Calculated density and mean nearest-neighbour distance for crystals that contain antimony

Here are 12 crystals that contain antimony. The columns show density and mean nearest-neighbour distance. These are calculated values. The method is SevenNet-0, and the program is SevenNet. The mean atomic mass comes straight from the chemical formula. It is not part of the calculations.

```
crystal	mean atomic mass (u)	density (g/cm³)	mean nearest-neighbour distance (Å)
AlB3Sb2N2 (P3m1)	41.4	5.33	1.88
Al3Ga2SbAs4 (R3m)	64.2	4.32	2.49
Ga4SbAsP2 (Amm2)	67.2	4.79	2.43
AlSb (Pmmn)	74.4	5.19	2.87
Ge2Sb2TeSe2S2 (Cm)	82.0	4.85	2.58
Ti2CoRuSb2 (R3m)	83.2	7.50	2.59
MnCr2Sb3 (P-3m1)	87.4	7.11	2.73
In2Cu3Sb (Amm2)	90.3	7.83	2.69
In6SbAs4P (Cm)	95.1	5.25	2.65
Y4NbBi2SbSe14 (C2/m)	95.2	5.55	2.77
InAlSb2 (P3m1)	96.3	4.81	2.75
InGe2SbTe5 (Cm)	113.3	5.84	2.85
```

AlSb has the largest mean nearest-neighbour distance in the table, at 2.87 Å. AlB3Sb2N2 has the smallest, at 1.88 Å. The mean atomic mass and the mean nearest-neighbour distance tend to rise together. A higher mean atomic mass usually comes with a larger mean nearest-neighbour distance. Some crystals may not follow. An exception is In6SbAs4P compared with AlSb. Its mean atomic mass is higher: 95.1 u versus 74.4 u. Its mean nearest-neighbour distance is smaller: 2.65 Å versus 2.87 Å.